**Calculated net spin moment per atom and formation energy of crystals that contain lanthanum**

This table covers 7 crystals that contain lanthanum. The net spin moment per atom and formation energy shown for each were calculated with PBE, with VASP 6.6.1 as the code.

```
crystal              net moment per atom (μB)  formation energy (eV/atom)
LaGa4Co (Pmma)                          0.000                      −0.492
La2Tl10Fe (I4/mmm)                      0.000                       0.054
LaCr2P2 (Pmmn)                          0.000                      −0.634
LaTiBi2O6 (P3m1)                        0.098                      −1.989
La2Mn3Ge5 (Ibam)                        0.177                      −0.437
LaFe2As2 (P3_221)                       0.204                      −0.582
La3Mn2Ga6Co7 (Cmmm)                     0.419                      −0.279
```

The formation energy and the net spin moment per atom appear unrelated in this table, at least in any clear way.